### Distance to the site's neighbours, change in volume per atom and maximum gap near the Fermi level of point defects in crystals that contain molybdenum

This table holds calculated distance to the site's neighbours, change in volume per atom and maximum gap near the Fermi level of 8 point defects in crystals that contain molybdenum. Method: rev-vdW-DF2, program: VASP.

```
crystal    crystal structure                                                             defect  mean distance to neighbours (Å)  change in volume (%)  max. gap near the Fermi level (eV)
WMo3Te8                P-6m2                                         Sb-doped, cell of 36 atoms                            2.749                  −0.8                               0.259
MoTeS                  P-6m2                                         As-doped, cell of 24 atoms                            2.577                  −0.4                               0.269
WMoTeSe3                P3m1                                                            5.56% I                            2.779                   0.9                               0.344
Mo2TeSeS2               P3m1                                         Bi-doped, cell of 24 atoms                            2.864                   1.2                               0.372
WMo3S8                  Pmm2                                          P-doped, cell of 24 atoms                            2.424                  −0.9                               0.482
WMoSe4                 P-3m1                                         Nb-doped, cell of 36 atoms                            2.579                   0.3                               0.550
W3MoSe4S4               Pmm2                                         Te-doped, cell of 24 atoms                            2.710                   1.7                               0.648
WMoS4                  P-6m2  P-doped, −1% biaxial strain in the (0001) plane, cell of 24 atoms                            2.408                  −1.8                               0.685
```

Bi-doped Mo2TeSeS2 has the largest distance to the site's neighbours in the table, 2.864 Å, and P-doped WMoS4 the smallest, 2.408 Å. Where the change in volume per atom is larger, the distance to the site's neighbours is usually larger too. An exception: Nb-doped WMoSe4 has a larger change in volume per atom than Sb-doped WMo3Te8 (0.3 % against −0.8 %), while its distance to the site's neighbours is smaller (2.579 Å against 2.749 Å). Te-doped W3MoSe4S4 and WMoTeSe3 with 5.56% I likewise go against the tendency. The change in volume per atom of Te-doped W3MoSe4S4 is larger (1.7 % against 0.9 %), and still its distance to the site's neighbours is smaller (2.710 Å against 2.779 Å). Split by whether they contain tellurium, the crystals give mean distance to the site's neighbours values of 2.742 Å (4 crystals) and 2.530 Å (the rest).